Calculated effective electron mass, minimum optical phonon frequency, longitudinal speed of sound and effective hole mass of crystals of three elements

The table below lists the effective electron mass, minimum optical phonon frequency, longitudinal speed of sound and effective hole mass of 13 crystals of three elements. All values were calculated with vdW-DF-cx in SIESTA 5.4.2.

| crystal | structure | electron mass (mₑ) | min. optical phonon at Γ (cm⁻¹) | longitudinal speed of sound (km/s) | hole mass (mₑ) |
|---|---|---|---|---|---|
| K5ICl4 | R-3m | 0.446 | 39.8 | 3.51 | 1.23 |
| LiNbCl6 | R-3 | 1.470 | 92.1 | 3.77 | 1.29 |
| CaZnTe2 | R-3m | 0.239 | 69.2 | 3.84 | 0.36 |
| MgHgS2 | R3m | 0.107 | 46.2 | 3.91 | 0.27 |
| SrMgGe | half-Heusler | 0.088 | 165.3 | 4.11 | 1.84 |
| NaLi2As | Heusler | 0.291 | 143.6 | 4.75 | 0.28 |
| HfPtSi | half-Heusler | 1.021 | 185.8 | 4.80 | 0.45 |
| HfNiGe | half-Heusler | 0.631 | 189.0 | 4.86 | 0.54 |
| Al2SbAs | P-4m2 | 0.130 | 75.4 | 5.11 | 0.19 |
| HfNiSi | half-Heusler | 0.641 | 244.6 | 5.58 | 0.72 |
| ScPdP | half-Heusler | 0.817 | 228.1 | 5.68 | 0.23 |
| NaLi2P | Heusler | 0.309 | 196.7 | 6.49 | 0.37 |
| Sc2AlN3 | I-4m2 | 0.643 | 172.4 | 8.26 | 4.55 |

When the crystals are compared in pairs, the one with the higher longitudinal speed of sound usually also has the higher minimum optical phonon frequency. The trend does not hold everywhere. Compared with SrMgGe, Al2SbAs has a higher longitudinal speed of sound (5.11 km/s against 4.11 km/s), but its minimum optical phonon frequency is lower (75.4 cm⁻¹ against 165.3 cm⁻¹).